### Computed formation energy, effective hole mass and band gap for a set of crystals of space group P2/m

For 6 crystals of space group P2/m, the formation energy, effective hole mass and band gap given below were obtained from PBE+D3(BJ) calculations performed with VASP.

| crystal | formation energy (eV/atom) | hole mass (mₑ) | band gap (eV) |
|---|---|---|---|
| AuBiH4O4 | -0.856 | 0.6 | 2.20 |
| Ga2Te2ICl | -0.632 | 0.7 | 1.48 |
| Mo2SeS3 | -0.923 | 0.8 | 0.69 |
| SiSnS4 | -0.561 | 0.6 | 0.59 |
| Ga4TeSe3 | -0.479 | 0.2 | 0.55 |
| Sn2Se3S | -0.402 | 0.7 | 0.53 |

As a rule, though not without exceptions, crystals whose formation energy is higher have a smaller band gap. One departure from the trend involves AuBiH4O4 and Mo2SeS3: AuBiH4O4 has the higher formation energy of the two (-0.856 eV/atom versus -0.923 eV/atom) but the larger band gap (2.20 eV versus 0.69 eV). The largest band gap in the table is that of AuBiH4O4, at 2.20 eV, whereas Sn2Se3S, at 0.53 eV, has the smallest. The mean band gap is 0.59 eV for the 3 crystals that contain selenium and 1.42 eV for the rest of the set.